### The band gaps of crystals of space group P6_3/mmc

For 8 crystals of space group P6_3/mmc I calculated the band gaps with LDA, running the calculations in GPAW. The results are in the table that follows. The crystal structures used here had already been relaxed with rev-vdW-DF2. Unlike the other columns, the mean atomic mass follows from the formula alone.

| crystal | mean atomic mass (u) | band gap (eV) |
|---|---|---|
| B2SbN3 | 30.9 | 0.00 |
| GaInO2 | 54.1 | 0.00 |
| SnC | 65.4 | 0.00 |
| CrSe2 | 70.0 | 0.54 |
| SiC | 20.0 | 0.59 |
| MoSe2 | 84.6 | 0.80 |
| WSe2 | 113.9 | 0.93 |
| WO2 | 71.9 | 1.03 |

A higher mean atomic mass usually goes with a larger band gap here. SnC and SiC go against this: with 65.4 u against 20.0 u, SnC has the higher mean atomic mass, while its band gap (0.00 eV) is smaller than that of SiC (0.59 eV). Of the crystals in the table, 3 contain selenium. Their mean band gap is 0.76 eV, while the others average 0.32 eV.